In this exercise we examine 6 mercury-doped crystals. The table reports their gap between filled and empty levels and maximum atomic spin moment, each calculated with r2SCAN as implemented in the unnamed plane-wave code. All structures entered the calculations in the form obtained from an earlier relaxation with PBE.

| crystal | crystal structure | defect | gap between filled and empty levels (eV) | max. spin moment of an atom (μB) |
|---|---|---|---|---|
| LaYAl2O6 | Imm2 | Hg-doped, cell of 40 atoms | 0.29 | 0.225 |
| In2SiGeO7 | Cm | Hg-doped, cell of 44 atoms | 0.26 | 0.166 |
| AlGaCu2O4 | P-3m1 | Hg-doped, cell of 32 atoms | 0.03 | 0.155 |
| Li2TaNbO6 | R3 | Hg-doped, cell of 40 atoms | 0.00 | 0.097 |
| Al2Ga3In3N8 | Cm | Hg-doped, cell of 32 atoms | 0.00 | 0.237 |
| Al2GaN3 | Cm | Hg-doped, cell of 36 atoms | 0.00 | 0.181 |

If we separate the 3 crystals that contain gallium from the rest, we find a mean gap between filled and empty levels of 0.01 eV for them and of 0.18 eV for the others. No clear tendency links the gap between filled and empty levels with the maximum atomic spin moment in this set of crystals.